In a series of FLEUR MaX-R8.1 calculations with WC, the density of states near the Fermi level and Fermi velocity were determined for 9 crystals of the CsCl type that contain ruthenium, and the table summarizes the outcome. The structures used here were not relaxed in the present calculations but had previously been relaxed with PBE. The mean atomic mass listed for each crystal follows from its formula alone and does not come from the calculations.

| crystal | DOS within 0.2 eV of the Fermi level (states/eV per atom) | mean Fermi velocity (×10⁵ m/s) | mean atomic mass (u) |
|---|---|---|---|
| IrRu | 1.9 | 3.1 | 147 |
| CoRu | 1.7 | 3.1 | 80 |
| NbRu | 1.6 | 3.1 | 97 |
| TaRu | 1.6 | 3.0 | 141 |
| FeRu | 1.4 | 3.8 | 78 |
| NiRu | 1.2 | 4.0 | 80 |
| AlRu | 0.8 | 5.5 | 64 |
| TiRu | 0.3 | 6.3 | 74 |
| HfRu | 0.2 | 6.9 | 140 |

The Fermi velocity of HfRu, 6.9 ×10⁵ m/s, is the highest in the set, whereas that of TaRu, 3.0 ×10⁵ m/s, is the lowest. The Fermi velocity and the density of states near the Fermi level broadly move in opposite directions, so that crystals whose Fermi velocity is higher usually have a lower density of states near the Fermi level. An exception to the trend appears when IrRu is compared with TaRu. The Fermi velocity of IrRu, 3.1 ×10⁵ m/s, is higher than that of TaRu, 3.0 ×10⁵ m/s, and still its density of states near the Fermi level is higher, 1.9 states/eV per atom against 1.6 states/eV per atom.